# Overview of transverse speeds of sound in crystals that contain lithium

This page collects the transverse speeds of sound of 13 crystals that contain lithium, as calculated with PET-OMat-S in UPET. The mean atomic mass is not a calculated result. It follows directly from the chemical formula.

```
crystal             transverse speed of sound (km/s)  mean atomic mass (u)
LiNi3C (Pm-3m)                                  3.22                  39.0
LiMg4B3N6 (Im-3m)                               4.54                  15.8
Li2AlInSeS3 (P1)                                2.52                  41.4
Li6SeS2 (I4/mmm)                                3.74                  20.5
Li18Si5Ge3 (P3m1)                               3.71                  18.6
Sr4Ca2Li3Pt3 (P1)                               1.62                  86.4
Li4SiGeTe6 (Cm)                                 1.63                  74.5
LiFeAsO4 (Pnma)                                 3.05                  28.8
Li5MgP (P4/mmm)                                 3.21                  12.9
LiPSe2 (Cc)                                     2.01                  49.0
Li2AlGaTe4 (I-4)                                1.82                  77.6
Li2CdCo6Si3 (Cmmm)                              3.39                  47.0
LiLaCdAs2 (Pmmm)                                2.13                  81.6
```

Of all the entries, LiMg4B3N6 comes out with the highest transverse speed of sound (4.54 km/s) and Sr4Ca2Li3Pt3 with the lowest transverse speed of sound (1.62 km/s). Broadly speaking, crystals whose mean atomic mass is higher mostly have a lower transverse speed of sound. This does not hold for Li6SeS2 and Li5MgP. The mean atomic mass of Li6SeS2 is higher (20.5 u against 12.9 u), but its transverse speed of sound of 3.74 km/s is higher than the 3.21 km/s of Li5MgP. Whether all of these crystals can be made is not something these calculations show. Some of them have only ever been modelled.